# Density, mean nearest-neighbour distance, density of states near the Fermi level and band gap of crystals that contain scandium, calculated values

The following table holds 7 crystals that contain scandium together with their density, mean nearest-neighbour distance, density of states near the Fermi level and band gap, all calculated by me with PBEsol in the unnamed code.

| crystal | structure | density (g/cm³) | mean nearest-neighbour distance (Å) | DOS within 0.2 eV of the Fermi level (states/eV per atom) | band gap (eV) |
|---|---|---|---|---|---|
| MgSc2N | P6_3/mmc | 3.051 | 2.451 | 0.96 | 0.000 |
| Sc2Ni3S2 | R-3m | 5.392 | 2.297 | 0.45 | 0.000 |
| ScVH2 | Pmmm | 4.051 | 1.823 | 0.56 | 0.000 |
| ScVSn2 | Pmn2_1 | 6.731 | 2.754 | 0.70 | 0.000 |
| ScVCd | I4mm | 6.410 | 2.836 | 0.77 | 0.000 |
| La2ScRuO6 | P4/mmm | 6.909 | 2.138 | 0.37 | 0.000 |
| Sc2C | R-3m | 3.270 | 2.263 | 0.82 | 0.000 |

The density ranges from 3.051 g/cm³ for MgSc2N up to 6.909 g/cm³ for La2ScRuO6. In most cases, the crystal with the higher density of states near the Fermi level has the lower density. Not every pair follows this. For ScVSn2 the density of states near the Fermi level is 0.70 states/eV per atom and for Sc2Ni3S2 it is 0.45 states/eV per atom, so ScVSn2 has the higher density of states near the Fermi level, yet the density of ScVSn2, 6.731 g/cm³, is higher than that of Sc2Ni3S2, 5.392 g/cm³.